We calculate the mean nearest-neighbour distance, elastic constant C11 and elastic constant C33 of 20 crystals of four elements with SevenNet-0, using SevenNet 0.13.0, and collect the values in the table below.

| crystal | structure | mean nearest-neighbour distance (Å) | C11 (GPa) | C33 (GPa) |
|---|---|---|---|---|
| Li2NbAsO6 | R3 | 1.9324 | 193 | 93.69 |
| KNaNb2O6 | R3 | 2.0441 | 163 | 182.03 |
| TiAlCoCu | P4mm | 2.5179 | 186 | 140.56 |
| LuYAl2O6 | P-3m1 | 1.9408 | 247 | 275.63 |
| Na2FeCoO4 | P-3m1 | 2.1462 | 171 | 173.45 |
| Ti2Ta2NbRu5 | P4/mmm | 2.7090 | 262 | 266.24 |
| Mn6GaPbC2 | P4/mmm | 2.1084 | 179 | 212.50 |
| Ca2TaAlO6 | P4/mmm | 2.0551 | 374 | 282.92 |
| Ni3SnPbS2 | R-3m | 2.3589 | 92 | 59.71 |
| In2Au3SnBi3 | P3m1 | 2.9399 | 63 | 59.90 |
| Ce2NbVO8 | I-4 | 1.9665 | 133 | 151.16 |
| NiPd2RuGe2 | P4/nmm | 2.4307 | 172 | 264.17 |
| ZnInNiSb | P3m1 | 2.5868 | 88 | 112.71 |
| Be3HgSeS3 | P3m1 | 2.2002 | 81 | 124.22 |
| MgPbSeS | P-6m2 | 2.8399 | 71 | 124.35 |
| Sc2Al3GaN6 | P4mm | 2.0310 | 450 | 371.69 |
| Ba2ScTaO6 | P4/mmm | 2.1916 | 285 | 216.62 |
| AlIn3C2O2 | P3m1 | 2.1104 | 151 | 162.88 |
| Ti3Pt3Si2Ge | P-6 | 2.5387 | 236 | 187.39 |
| ZrHfPb2O6 | R3m | 2.1308 | 219 | 176.02 |

In most cases, a crystal with a higher elastic constant C33 also has a higher elastic constant C11. The tendency does not hold for AlIn3C2O2 and Li2NbAsO6. With 162.88 GPa against 93.69 GPa, AlIn3C2O2 has the higher elastic constant C33, yet its elastic constant C11 is lower: 151 GPa against 193 GPa. The same happens for KNaNb2O6 and TiAlCoCu. Here KNaNb2O6 has the higher elastic constant C33 of the two, 182.03 GPa against 140.56 GPa for TiAlCoCu, and yet its elastic constant C11 is lower, at 163 GPa compared with 186 GPa. The elastic constant C33 is highest for Sc2Al3GaN6, at 371.69 GPa, and lowest for Ni3SnPbS2, at 59.71 GPa. The calculations do not establish that all of these crystals can be made. Several of them exist only in theory.